## Crystals that contain gallium: density and volume per atom

We calculate the density and volume per atom of 11 crystals that contain gallium with PET-OMat-S+D3(BJ), using UPET 0.3.1, and collect the results below. The formula alone sets the mean atomic mass, so this column is not a calculated result.

| crystal | mean atomic mass (u) | density (g/cm³) | volume per atom (Å³) |
|---|---|---|---|
| GaBiTe2Se (R3m) | 122.6 | 7.27 | 27.988 |
| Al3Ga3WO12 (R3) | 35.0 | 5.99 | 9.723 |
| Ga4SbAs3 (Pm) | 78.2 | 5.33 | 24.365 |
| Ga2TeSe (P6_3mc) | 86.5 | 5.27 | 27.248 |
| GaSe (P6_3/mmc) | 74.3 | 5.02 | 24.577 |
| NbGaO4 (I-4m2) | 37.8 | 4.99 | 12.562 |
| GaIn3Se2S2 (R3m) | 79.5 | 4.99 | 26.485 |
| Ga3As2P (I-4m2) | 65.0 | 4.91 | 21.979 |
| AlGaTeSe (Pm) | 75.8 | 4.63 | 27.195 |
| Ga2S3 (Cc) | 47.1 | 3.67 | 21.329 |
| GaPO4 (P3_121) | 27.4 | 3.53 | 12.922 |

In general, where the mean atomic mass is higher, the volume per atom is larger too. Al3Ga3WO12 and GaPO4 go the other way. Al3Ga3WO12 has the higher mean atomic mass, 35.0 u against 27.4 u, and still its volume per atom is smaller, 9.723 Å³ against 12.922 Å³. The 3 crystals that contain oxygen have a mean volume per atom of 11.736 Å³, the others 25.146 Å³.